## Calculated surface energy, density of states near the Fermi level and work function of films with (110) faces that contain molybdenum

Listed below are the surface energy, density of states near the Fermi level and work function of 6 films with (110) faces that contain molybdenum, as calculated with LDA in CP2K 2026.2.

| crystal | crystal structure | film | surface energy (J/m²) | DOS within 0.2 eV of the Fermi level (states/eV per atom) | work function (eV) |
|---|---|---|---|---|---|
| MoSiGe(110) | I4mm | 11.5 Å | 2.339 | 0.524 | 4.6 |
| MoSi2(110) | I4/mmm | 11.4 Å | 2.590 | 0.362 | 4.7 |
| Mo(110) | bcc | 8.9 Å | 3.425 | 0.907 | 5.2 |
| TiMoSi4(110) | F222 | 4.0 Å | 2.297 | 0.630 | 4.6 |
| Ti2AlMo(110) | Heusler | 4.4 Å | 2.459 | 1.546 | 4.5 |
| CoNiMo2(110) | Pmmm | 4.3 Å | 2.961 | 1.263 | 5.2 |

Of all entries, Mo(110) has the highest surface energy (3.425 J/m²) and TiMoSi4(110) the lowest (2.297 J/m²). Crystals with a higher surface energy mostly have a larger work function as well, though the rule does not hold for every pair. Not every pair follows this. Ti2AlMo(110) has a higher surface energy than TiMoSi4(110), 2.459 J/m² against 2.297 J/m², yet its work function is smaller: 4.5 eV against 4.6 eV. The 3 crystals that contain silicon have a mean surface energy of 2.409 J/m². For the others, the mean is 2.948 J/m².